### Results for crystals that contain tellurium: effective hole mass, density and effective electron mass

We calculated the effective hole mass, density and effective electron mass of 6 crystals that contain tellurium. The calculations used OFR2 and were run in VASP.

| crystal | hole mass (mₑ) | density (g/cm³) | electron mass (mₑ) |
|---|---|---|---|
| Lu2SnTe (I-42d) | 0.480 | 6.50 | 0.91 |
| Sr2CaTe3 (P-3m1) | 0.365 | 4.79 | 0.36 |
| Bi4TeSO4 (Cmmm) | 0.491 | 9.37 | 0.16 |
| Mg2Zn2CdTe5 (I-4m2) | 0.335 | 4.98 | 0.14 |
| Cd4Te2SeS (Cm) | 0.256 | 5.62 | 0.09 |
| Cd4TeSeS2 (Cm) | 0.275 | 5.36 | 0.10 |

As a tendency, the effective electron mass is larger in crystals whose effective hole mass is larger. Bi4TeSO4 and Lu2SnTe go against this. Bi4TeSO4 has a larger effective hole mass (0.491 mₑ against 0.480 mₑ), yet its effective electron mass is smaller (0.16 mₑ against 0.91 mₑ).